We calculated the shear modulus, mean nearest-neighbour distance, band gap and Debye temperature of 11 crystals that contain cadmium with PBEsol as implemented in the unnamed code, and the table that follows reports the values obtained.

```
crystal         structure  shear modulus (GPa)  mean nearest-neighbour distance (Å)  band gap (eV)  elastic Debye temperature (K)
Cd3HgTe4            P-43m                   14                               2.8107            0.2                         153.43
MgZn2CdTe4             Pm                   16                               2.6730            1.0                         188.77
CdCuAgGeTe4           I-4                   17                               2.6065            0.0                         183.09
Zn3CdO4             Pm-3m                   60                               2.2008            0.0                         435.34
Zn4CdTeSe4            R3m                   23                               2.4823            0.0                         233.20
Al2GaCd3Bi3Te3         Cm                   18                               2.7202            0.0                         178.24
CaMg2ZnCd2O6           Cm                   27                               2.0230            1.3                         337.22
Al4CdAs4S             R3m                   34                               2.4295            1.5                         343.47
MgCdO2               P3m1                   29                               2.0255            0.8                         333.91
Mg2CdHg3S6             Cm                   16                               2.4866            0.5                         201.75
MgCdSi2As4            I-4                   30                               2.4247            1.1                         303.16
```

The Debye temperature of Zn3CdO4, 435.34 K, is the highest in the set, whereas that of Cd3HgTe4, 153.43 K, is the lowest. Crystals with a larger mean nearest-neighbour distance tend to have a lower Debye temperature, although the trend is not strict. Not all crystals follow the trend, as Zn3CdO4 and CaMg2ZnCd2O6 show. The mean nearest-neighbour distance is larger for Zn3CdO4 (2.2008 Å versus 2.0230 Å), but the Debye temperature of Zn3CdO4, 435.34 K, is higher than that of CaMg2ZnCd2O6, 337.22 K. Splitting the table into the 3 crystals that contain oxygen and the rest, we obtain mean Debye temperature values of 368.82 K and 223.14 K, respectively.